Unnamed-code calculations at the PBEsol level were carried out for 13 crystals of space group I4/mmm, and the resulting Poisson's ratio, elastic constant C13, bulk modulus and volume per atom are tabulated below.

```
crystal	Poisson's ratio	C13 (GPa)	bulk modulus (GPa)	volume per atom (Å³)
TaNi2Si2	0.330	172.09	218	12.587
Sc2AlN3	0.195	130.04	218	10.341
NbNi2Si2	0.317	163.78	209	12.664
Sc2InN3	0.229	122.81	199	11.648
Al4CoNiRu2	0.264	136.73	197	12.410
AlCuPd2	0.341	164.66	183	13.403
Nb8Sn	0.395	138.70	172	17.940
Y2CuO4	0.320	57.99	159	12.071
Ce2CuO4	0.317	79.50	159	12.907
Al4CuW	0.239	63.51	116	17.475
InAu2	0.422	107.20	113	18.759
TiAl4Cu	0.273	54.42	83	18.218
Ga7In	0.412	53.50	57	18.815
```

The elastic constant C13 ranges from 53.50 GPa for Ga7In to 172.09 GPa for TaNi2Si2. The bulk modulus is mostly higher where the elastic constant C13 is higher. Against this trend, the bulk modulus of AlCuPd2 (183 GPa) is lower than that of Sc2AlN3 (218 GPa), even though the elastic constant C13 of AlCuPd2 (164.66 GPa) is higher than that of Sc2AlN3 (130.04 GPa). Averaged over the 3 crystals that contain nickel, the elastic constant C13 is 157.53 GPa. For the other crystals the average is 97.23 GPa.